**Substitution energy and change in volume per atom of point defects in crystals that contain tin**

The workflow computed substitution energy and change in volume per atom for 11 point defects in crystals that contain tin. It used r2SCAN as the method and the unnamed code as the program. The results are collected in the following table.

| crystal | crystal structure | defect | substitution energy (eV) | change in volume (%) |
|---|---|---|---|---|
| Si2Ge2SnC | Cm | Al-doped, cell of 36 atoms | -1.18 | -1.73 |
| SiSn | Pmma | S-doped, cell of 32 atoms | -0.78 | -2.24 |
| Mo6SnS8 | R-3 | Cl-doped, cell of 30 atoms | -0.45 | 0.50 |
| Ni9Sn2Sb | P4/mmm | Pt-doped, cell of 48 atoms | -0.22 | 1.01 |
| MoSiSn | P3_212 | In-doped, cell of 27 atoms | -0.08 | 0.07 |
| SnPb2TeSe2 | Immm | Ga-doped, cell of 30 atoms | 0.23 | 0.74 |
| Cu2ZnSnS4 | Pmn2_1 | Cd-doped, cell of 32 atoms | 0.41 | 1.75 |
| ZnSnAs2 | I-42d | Ge-doped, cell of 32 atoms | 1.17 | -0.04 |
| Si2GeSnC2 | P3m1 | Sb-doped, cell of 54 atoms | 1.66 | 1.04 |
| ThSnI6 | P-31c | Sc-doped, cell of 32 atoms | 1.87 | -3.84 |
| SnS | Pnma | Ir-doped, cell of 32 atoms | 2.38 | -1.73 |

The largest change in volume per atom in the table is that of Cd-doped Cu2ZnSnS4, 1.75 %. The smallest is that of Sc-doped ThSnI6, -3.84 %. In this table, the substitution energy and the change in volume per atom show no clear relation.